This table gives calculated density, volume per atom and minimum optical phonon frequency for 17 crystals of space group R3 that contain oxygen. The calculations used PET-OMat-S and were run in UPET.

| crystal | density (g/cm³) | volume per atom (Å³) | min. optical phonon at Γ (cm⁻¹) |
|---|---|---|---|
| Cr2AlGaO6 | 5.00 | 9.849 | 198.9 |
| Ti2NiCuO6 | 5.00 | 10.419 | -149.4 |
| Ti2FeRuO6 | 5.46 | 10.605 | 86.9 |
| Sc2FeCoO6 | 4.69 | 10.652 | 195.4 |
| TiV2RuO6 | 5.39 | 10.676 | 77.1 |
| Al2RuBiO6 | 7.09 | 10.771 | 126.8 |
| ScNi2RuO6 | 5.49 | 10.876 | 162.8 |
| Sc2FeRuO6 | 5.03 | 11.308 | 170.7 |
| HfNi2SnO6 | 7.36 | 11.518 | 126.3 |
| VCd2BO6 | 5.39 | 11.796 | 74.0 |
| Cd2GeSnO6 | 7.15 | 11.891 | 83.7 |
| MnFe2BiO6 | 6.57 | 11.918 | -470.3 |
| ZrFe2PbO6 | 6.73 | 12.493 | 85.1 |
| Cr2InBiO6 | 6.96 | 12.502 | 113.6 |
| MnFeSb2O6 | 5.51 | 13.568 | -329.9 |
| CrAg6SiO8 | 5.79 | 15.327 | 29.5 |
| LaFeBi2O6 | 7.65 | 15.379 | 75.6 |

The largest volume per atom belongs to LaFeBi2O6 (15.379 Å³), the smallest volume per atom to Cr2AlGaO6 (9.849 Å³). The density mostly goes up with the volume per atom. MnFeSb2O6 and HfNi2SnO6 are an exception. MnFeSb2O6 has a larger volume per atom than HfNi2SnO6 (13.568 Å³ and 11.518 Å³), but a lower density (5.51 g/cm³ and 7.36 g/cm³). CrAg6SiO8 and Cd2GeSnO6 are another exception. CrAg6SiO8 has the larger volume per atom (15.327 Å³ against 11.891 Å³), yet its density is lower than that of Cd2GeSnO6: 5.79 g/cm³ against 7.15 g/cm³. Density is the mean atomic mass divided by the volume per atom. With mass in u and volume in Å³, multiply by 1.6605 to get g/cm³. The volume per atom of Ti2FeRuO6 (10.605 Å³) is close to that of Al2RuBiO6 (10.771 Å³). Their density, however, differs clearly, at 5.46 g/cm³ against 7.09 g/cm³. The mean volume per atom is 10.567 Å³ among the 3 crystals that contain titanium and 12.132 Å³ among the others.

If a frequency below is negative, it is imaginary. In that case the structure is not stable in the form shown. Whether every one of these crystals can actually be made is beyond what these calculations show. Some exist only on paper.